### Calculated maximum atomic spin moment, gap between filled and empty levels and change in volume per atom: point defects in crystals that contain iodine

Here we have 11 point defects in crystals that contain iodine, and for each one the table lists the maximum atomic spin moment, gap between filled and empty levels and change in volume per atom, all calculated with PBE in GPAW.

| crystal | crystal structure | defect | max. spin moment of an atom (μB) | gap between filled and empty levels (eV) | change in volume (%) |
|---|---|---|---|---|---|
| BaLi4Se2I2 | P4/mmm | Bi-doped, cell of 36 atoms | 0.2 | 0.40 | 2.1 |
| K4I3Cl | Pm-3m | Te-doped, cell of 32 atoms | 0.3 | 0.00 | 1.6 |
| KIO3 | P1 | 25% Si | 0.1 | 0.00 | 1.4 |
| BaI2 | Pnma | 12.5% Se | 0.3 | 0.73 | 1.1 |
| LiI | wurtzite | Te-doped, cell of 36 atoms | 0.3 | 0.45 | 0.3 |
| CsTlICl | P4mm | 25% Se | 0.2 | 0.14 | −0.1 |
| K2IBr | P4/mmm | S-doped, cell of 32 atoms | 0.4 | 0.54 | −0.7 |
| RbNaHI | P4mm | 25% Te | 0.3 | 0.00 | −0.8 |
| RbI | CsCl type | S-doped, cell of 32 atoms | 0.4 | 0.00 | −1.5 |
| KIO4 | I4_1/a | S-doped, cell of 24 atoms | 0.2 | 0.18 | −2.0 |
| Ba2I2O | Ibam | 25% Se | 0.3 | 0.15 | −3.2 |

As for gap between filled and empty levels and maximum atomic spin moment, I can't see a clear link between them in these numbers. On average, the 3 crystals that contain barium come to a gap between filled and empty levels of 0.43 eV, while the remaining crystals average 0.16 eV.